### Lattice parameter a, formation energy and density of states near the Fermi level for a set of crystals of space group F-43m

Using VASP 6.6.1 with r2SCAN+rVV10, the lattice parameter a, formation energy and density of states near the Fermi level were calculated for 8 crystals of space group F-43m, and the table below gives the values.

| crystal | a (Å) | formation energy (eV/atom) | DOS within 0.2 eV of the Fermi level (states/eV per atom) |
|---|---|---|---|
| TiCu4Ag | 6.79 | -0.0366 | 0.65 |
| Na2InPb | 7.54 | -0.1770 | 0.59 |
| Na2CdPb | 7.34 | -0.2185 | 0.12 |
| Na2LiPb | 7.35 | -0.2201 | 0.51 |
| TiCu4Pt | 6.71 | -0.3049 | 0.36 |
| HfTlIrRu | 6.47 | -0.3770 | 0.15 |
| ZrZnNi4 | 6.69 | -0.4088 | 0.59 |
| LiYbRhSb | 6.57 | -0.7919 | 0.57 |

A tendency can be seen for the formation energy to be higher in crystals whose lattice parameter a is larger. Compared with TiCu4Ag, Na2LiPb has the larger lattice parameter a (7.35 Å against 6.79 Å). Even so, its formation energy is lower: -0.2201 eV/atom against -0.0366 eV/atom. Among these crystals, the highest formation energy belongs to TiCu4Ag (-0.0366 eV/atom) and the lowest formation energy to LiYbRhSb (-0.7919 eV/atom).